## Table of band gap and bulk modulus for crystals of space group P3m1 that contain selenium

Using VASP with LDA, band gap and bulk modulus were calculated for 15 crystals of space group P3m1 that contain selenium. The table gives the results. With LDA, calculated band gaps usually come out smaller than measured values.

| crystal | band gap (eV) | bulk modulus (GPa) |
|---|---|---|
| HfSeS | 0.310 | 39 |
| Si4Se7S | 0.276 | 42 |
| Hg2TeSe | 0.000 | 51 |
| MgCdSe2 | 1.271 | 54 |
| Mg3ZnSe4 | 1.869 | 55 |
| Zn3CdTe2Se2 | 0.000 | 57 |
| Zn3CdTe2SeS | 0.000 | 58 |
| Zn2TeSe | 0.448 | 61 |
| Hg3SeS2 | 0.000 | 63 |
| CdHgSeS | 0.000 | 63 |
| MgZn2Se3 | 1.468 | 63 |
| Hg6SeS5 | 0.000 | 65 |
| Zn2CdSe3 | 0.705 | 65 |
| Cd6SeS5 | 0.630 | 66 |
| YAgSe2 | 1.461 | 70 |

Here the band gap gives no useful hint about the bulk modulus. Averaged over the 3 crystals that contain magnesium, the band gap is 1.536 eV, against 0.319 eV for the rest.